## Band gaps of crystals of space group P4/mmm that contain oxygen

For 10 crystals of space group P4/mmm that contain oxygen, the band gaps were calculated with AM05 using SIESTA. The results are collected in the following table. The crystal structures had been relaxed with PBEsol beforehand. The mean atomic mass in the table is not a calculated result but follows directly from the chemical formula.

```
crystal     mean atomic mass (u)  band gap (eV)
Ba2HfNbO6                   64.2           0.00
Sr3Ti2SnO9                  41.4           1.84
MgTiAl2O6                   22.2           0.46
BaTiAl2O6                   33.5           0.40
SrTiAl2O6                   28.5           0.38
Sr3Hf2SnO9                  58.8           2.88
La2ZrCoO6                   52.4           0.00
Ba2ZrSnO6                   58.1           2.06
KScCo2O6                    29.8           0.00
CaTiAl2O6                   23.8           0.38
```

Knowledge of the band gap of a crystal in this table gives little indication of its mean atomic mass. Separating out the 3 crystals that contain tin gives a mean band gap of 2.26 eV for this subset and 0.23 eV for the others.